**Mean nearest-neighbour distance, density of states near the Fermi level, work function and surface energy of films with (010) faces**

The table lists mean nearest-neighbour distance, density of states near the Fermi level, work function and surface energy for 10 films with (010) faces. All values were calculated with PBE in GPAW.

```
crystal,crystal structure,film,mean nearest-neighbour distance (Å),DOS within 0.2 eV of the Fermi level (states/eV per atom),work function (eV),surface energy (J/m²)
NiPtGe2(010),Pmc2_1,18.2 Å,2.42,0.45,4.69,1.556
WSiGe(010),Fmm2,20.9 Å,2.60,0.45,4.36,1.898
Ta2WMoSi8(010),Cmm2,8.0 Å,2.55,0.49,4.29,2.080
Zr2SiGe(010),P2_1/m,7.7 Å,2.60,0.52,3.53,1.643
TaNbGa6(010),C2/m,7.7 Å,2.65,0.54,4.26,1.444
CuSe2(010),Pnnm,15.6 Å,2.43,0.56,5.06,0.149
W3Si4Ge2(010),C2/m,9.2 Å,2.55,0.58,4.41,2.007
PdTeSe(010),P2_1/c,9.6 Å,2.60,0.59,4.78,0.298
NiPtSi2(010),Pmn2_1,5.4 Å,2.35,0.64,5.05,1.721
WMoSi2Ge2(010),Cmmm,4.0 Å,2.56,1.13,4.48,1.737
```

TaNbGa6(010) has the largest mean nearest-neighbour distance in the table, 2.65 Å. NiPtSi2(010) has the smallest, 2.35 Å. Sorting by work function brings out an inverse trend. A larger work function generally means a smaller mean nearest-neighbour distance. Against the trend, PdTeSe(010) has a larger work function than Ta2WMoSi8(010), 4.78 eV against 4.29 eV, and a mean nearest-neighbour distance that is larger, 2.60 Å against 2.55 Å.